**Volume per atom, density of states near the Fermi level, formation energy and Fermi velocity of crystals of three elements**

This table covers 9 crystals of three elements and gives volume per atom, density of states near the Fermi level, formation energy and Fermi velocity for each. The values come from revPBE calculations run in SIESTA.

| crystal | structure | volume per atom (Å³) | DOS within 0.2 eV of the Fermi level (states/eV per atom) | formation energy (eV/atom) | mean Fermi velocity (×10⁵ m/s) |
|---|---|---|---|---|---|
| RuMoN2 | P-3m1 | 10.14 | 0.90 | 0.0673 | 3.5 |
| NbVMo2 | P2/m | 15.99 | 0.79 | -0.0679 | 4.9 |
| Hf2ZnPt | P4mm | 18.57 | 0.59 | -0.6241 | 4.0 |
| ScZn2Ru | Heusler | 15.76 | 1.09 | -0.2097 | 3.3 |
| AlMoN2 | P-3m1 | 9.46 | 0.30 | -0.7148 | 6.3 |
| VMoC2 | P-3m1 | 10.09 | 0.77 | -0.1296 | 2.9 |
| TaNbMo2 | P2/m | 17.09 | 0.71 | -0.0865 | 5.7 |
| ZrTiC2 | P4/mmm | 11.89 | 0.15 | -0.8475 | 4.9 |
| TiMoN2 | P-3m1 | 10.04 | 0.31 | -1.0345 | 3.6 |

At the top for formation energy stands RuMoN2, with 0.0673 eV/atom. At the bottom stands TiMoN2, with -1.0345 eV/atom. Formation energy and density of states near the Fermi level go together, as a rule. A higher formation energy mostly comes with a higher density of states near the Fermi level. NbVMo2 and ScZn2Ru go against this. NbVMo2 has the higher formation energy (-0.0679 eV/atom against -0.2097 eV/atom) but the lower density of states near the Fermi level (0.79 states/eV per atom against 1.09 states/eV per atom).